## Computed density of states near the Fermi level and work function for a set of films that contain titanium

For each of 16 films that contain titanium, the density of states near the Fermi level and work function were calculated using RPBE as implemented in SIESTA, and the results are collected in the following table. The structures employed here were taken from earlier relaxations performed with PBE.

```
crystal	crystal structure	film	DOS within 0.2 eV of the Fermi level (states/eV per atom)	work function (eV)
Hf3TiNb2N6(100)	C2/m	13.4 Å	0.3	2.1
TiNiSi4(11-20)	R-3m	7.3 Å	0.5	4.3
HfTiSi2Ge2(100)	C2	8.8 Å	0.5	3.8
TiN(001)	rock salt	4.2 Å	0.5	2.2
TiNb3N4(11-20)	P-6m2	7.4 Å	0.5	3.5
HfTi2N3(001)	Immm	4.6 Å	0.5	3.0
ZrHfTi2Si4(010)	–	10 Å, Zr at the surface	0.6	3.3
HfTi2TaSi4(010)	–	10 Å, Ta at the surface	0.7	3.9
HfTiSi4(010)	Amm2	7.2 Å	0.7	4.2
HfTiSi2(010)	–	10 Å, Hf at the surface	0.7	3.5
ZrTiSi2(010)	Pmc2_1	10.4 Å	0.7	3.3
Ti2Mo2CN(100)	I-4m2	8.5 Å	0.7	3.3
Ti4CS(100)	I-4m2	6.7 Å	0.8	2.9
TiMoC(11-20)	P3m1	4.5 Å	0.8	2.9
TiCo2Hg(110)	Heusler	8.6 Å	1.0	3.6
Ti2Zn(110)	I4/mmm	8.5 Å	1.6	3.3
```

The work function and the density of states near the Fermi level do not appear to be correlated in any obvious way for these crystals. The work function ranges from 2.1 eV for Hf3TiNb2N6(100) to 4.3 eV for TiNiSi4(11-20).